For 10 crystals of four elements I computed the density of states near the Fermi level and net spin moment per atom with PBE in GPAW, and the results are collected in the table below. The geometries used here come from an earlier relaxation with LDA. The mean atomic mass in the table is not a calculated result but follows directly from the formula.

| crystal | structure | DOS within 0.2 eV of the Fermi level (states/eV per atom) | mean atomic mass (u) | net moment per atom (μB) |
|---|---|---|---|---|
| InCoCuAu | F-43m | 0.66 | 109 | 0.15 |
| Mn2Al2SnPb | P4mm | 0.64 | 82 | 0.56 |
| Mn2Co4GeSb | R-3m | 0.36 | 67 | 1.37 |
| FeCoPb2O6 | Fm-3m | 0.59 | 63 | 0.48 |
| FeCoRuSi | F-43m | 0.53 | 61 | 1.13 |
| TaNbCrC3 | P3m1 | 0.43 | 60 | 0.28 |
| CaRu2PbO6 | I-42m | 0.73 | 55 | 0.05 |
| TiMn2AuO4 | Pmmm | 0.21 | 52 | 1.17 |
| SrCaRu2O6 | Imm2 | 0.62 | 43 | 0.29 |
| MnNi3B2C2 | P-6m2 | 0.56 | 35 | 0.11 |

As a rough rule in this table, the net spin moment per atom is smaller for crystals whose density of states near the Fermi level is higher, although not every pair follows it. The trend breaks for Mn2Al2SnPb relative to TaNbCrC3, where a higher density of states near the Fermi level (0.64 states/eV per atom rather than 0.43 states/eV per atom) comes with a net spin moment per atom that is larger, namely 0.56 μB rather than 0.28 μB. SrCaRu2O6 and MnNi3B2C2 also go against the trend: SrCaRu2O6 has the higher density of states near the Fermi level (0.62 states/eV per atom against 0.56 states/eV per atom), yet its net spin moment per atom is larger, at 0.29 μB compared with 0.11 μB for MnNi3B2C2. Whether all of these crystals can actually be made is not something these calculations can answer, and some have so far existed only on paper.